Mean nearest-neighbour distance, band gap and electron affinity for a set of films with (11-20) faces

This table covers 11 films with (11-20) faces. The columns give mean nearest-neighbour distance, band gap and electron affinity, calculated with PBE+D3 using SIESTA 5.4.2.

```
crystal	crystal structure	film	mean nearest-neighbour distance (Å)	band gap (eV)	electron affinity (eV)
GaAgBrN(11-20)	R3m	6.7 Å	2.147	0.923	4.77
CdHgSeS(11-20)	R3m	8.5 Å	2.552	1.217	4.54
BaAg2S2(11-20)	P-3m1	8.8 Å	2.664	1.283	2.67
ZnCdTeSe(11-20)	R3m	8.6 Å	2.560	1.637	3.91
NaBiS2(11-20)	R-3m	8.0 Å	2.674	1.748	2.86
CdHgTeS(11-20)	R3m	4.4 Å	2.593	1.821	3.68
Cd2PI(11-20)	R3m	4.3 Å	2.584	2.261	3.21
ZnTe(11-20)	wurtzite	8.7 Å	2.634	2.309	3.01
MgZnSe2(11-20)	R3m	8.3 Å	2.479	2.452	3.50
MgZnTe2(11-20)	P3m1	6.6 Å	2.685	2.571	2.91
MgZn3CdSe5(11-20)	R3m	4.1 Å	2.461	2.696	3.24
```

Where the mean nearest-neighbour distance is larger, the electron affinity is usually smaller. ZnCdTeSe(11-20) and MgZn3CdSe5(11-20) go against the tendency. The mean nearest-neighbour distance is larger for ZnCdTeSe(11-20), at 2.560 Å against 2.461 Å. Its electron affinity is still larger, at 3.91 eV against 3.24 eV. Of all entries, GaAgBrN(11-20) has the largest electron affinity (4.77 eV). BaAg2S2(11-20) has the smallest (2.67 eV).